We calculated the band gap, density and lattice parameter a of 7 crystals of space group R-3m that contain selenium with r2SCAN+D3(BJ). The calculations were run in GPAW, and the results are collected in the table below. The mean atomic mass needs no calculation of this kind, since it is fixed by the formula of each crystal.

```
crystal   mean atomic mass (u)  band gap (eV)  density (g/cm³)  a (Å)
Bi2TeSe2                   141           0.98            7.609   4.23
Bi2Se3                     131           0.59            7.524   4.14
GaSe                        74           1.31            5.030   3.77
HfSe2                      112           0.71            7.217   3.75
GeSe2                       77           0.00            5.494   3.58
TaSe2                      113           0.00            8.407   3.48
Se                          79           0.00            5.101   3.42
```

As a rule, crystals with a larger band gap also have a larger lattice parameter a, though the tendency is not strict. GaSe and Bi2TeSe2 show an exception. The band gap is larger for GaSe (1.31 eV, against 0.98 eV for Bi2TeSe2), yet the lattice parameter a of GaSe is smaller: 3.77 Å against 4.23 Å. Among these crystals the lattice parameter a is largest for Bi2TeSe2 and smallest for Se, with values of 4.23 Å and 3.42 Å.